We calculated the band gaps of 14 crystals that contain hafnium with G0W0@PBEsol in VASP. The table collects the results. The structures had been relaxed with PBEsol before these calculations. The mean atomic mass follows from the formula and is not a calculated result.

| crystal | mean atomic mass (u) | band gap (eV) |
|---|---|---|
| ZrHfO4 (I-4m2) | 55.6 | 5.990 |
| HfSi2GeO8 (Cmm2) | 36.3 | 4.932 |
| BaSrHfTiO6 (I-4) | 54.7 | 4.330 |
| CsKHfF6 (P3m1) | 51.6 | 10.695 |
| HfSi5C6 (P3m1) | 32.6 | 1.765 |
| Hf3TiNi4Si4 (P-43m) | 77.5 | 1.128 |
| HfPtSi (half-Heusler) | 133.9 | 1.685 |
| CaHfAl2O6 (Imm2) | 36.9 | 6.332 |
| ZrHfTi2O8 (I-4) | 41.1 | 5.031 |
| SrCaHfGeO6 (F-43m) | 47.5 | 6.388 |
| Ba2HfTiO6 (Fm-3m) | 59.7 | 3.984 |
| HfO2 (rutile) | 70.2 | 5.615 |
| HfTi3O8 (I-42m) | 37.5 | 4.130 |
| ZrHfSiO6 (P1) | 43.8 | 6.740 |

Across the table, the mean atomic mass gives no clear indication of the band gap.